For 10 crystals that contain nickel I computed the Young's modulus, density of states near the Fermi level, Debye temperature and longitudinal speed of sound with PBEsol in the unnamed plane-wave code. The table gives the results.

```
crystal      structure  Young's modulus (GPa)  DOS within 0.2 eV of the Fermi level (states/eV per atom)  elastic Debye temperature (K)  longitudinal speed of sound (km/s)
MnFeNi5Pt         Pmmm                  277.9                                                      0.723                          463.9                                5.78
Ta2Ni3          P4/nmm                  232.9                                                      0.491                          359.4                                5.11
NiSe2             Pnnm                   97.4                                                      0.591                          294.9                                4.77
AlCoNiIr          Pmmm                  234.1                                                      1.244                          401.7                                5.35
InNiAu2         P4/mmm                   95.4                                                      0.552                          203.8                                3.70
Nb2NiSi2          Immm                  333.2                                                      0.295                          593.9                                7.43
NiCu2Sn           Amm2                  139.3                                                      0.438                          329.4                                4.80
Zr3Al3NiCu2      P-62m                  193.2                                                      0.533                          459.7                                6.19
Ni7Pd            Fm-3m                  261.9                                                      1.602                          479.9                                6.03
AlNi5As         P4/mmm                  231.7                                                      0.197                          488.8                                6.25
```

At the top of the range in longitudinal speed of sound is Nb2NiSi2 with 7.43 km/s, at the bottom InNiAu2 with 3.70 km/s. As a tendency, I see a higher Debye temperature in the crystals whose longitudinal speed of sound is higher. An exception to this tendency: Zr3Al3NiCu2 has a longitudinal speed of sound of 6.19 km/s, above the 5.78 km/s of MnFeNi5Pt, but its Debye temperature (459.7 K) is lower than that of MnFeNi5Pt (463.9 K).